## Calculated volume per atom and density for crystals of three elements

Here are 9 crystals of three elements together with their volume per atom and density. These values are calculated, not measured: the method is PBE, and the program is VASP. One column is different: the mean atomic mass is simply taken from the formula of each crystal.

```
crystal          structure  volume per atom (Å³)  mean atomic mass (u)  density (g/cm³)
Tb4WO               P6/mmm                  22.5                 139.3            10.26
Zr2PbO               P-3m1                  18.0                 101.4             9.36
In3Sb2As              Cmm2                  28.2                 110.5             6.51
Zr3AlN4               P3m1                  12.2                  44.6             6.09
AlTlS3                P3m1                  23.1                  65.5             4.72
KNbO3     cubic perovskite                  13.0                  36.0             4.58
Mg3Zn2O3              P3m1                  11.6                  31.5             4.49
Al3Ga4N7                P1                  12.5                  32.7             4.36
CaAl4O              P4/mmm                  19.9                  27.3             2.28
```

Of all the crystals listed, Tb4WO has the highest density, 10.26 g/cm³, while CaAl4O has the lowest, 2.28 g/cm³. Comparing the columns, crystals with a higher density mostly have a higher mean atomic mass as well. An exception appears with Zr2PbO and In3Sb2As. Although Zr2PbO has the higher density (9.36 g/cm³ against 6.51 g/cm³), its mean atomic mass of 101.4 u is lower than the 110.5 u of In3Sb2As. Why is In3Sb2As less dense than Zr2PbO when its atoms are heavier? Its volume per atom of 28.2 Å³ is enough larger than the 18.0 Å³ of Zr2PbO to outweigh the extra mass. If we pick out the 4 crystals that contain aluminium, their mean density is 4.36 g/cm³, compared with 7.04 g/cm³ for the remaining ones.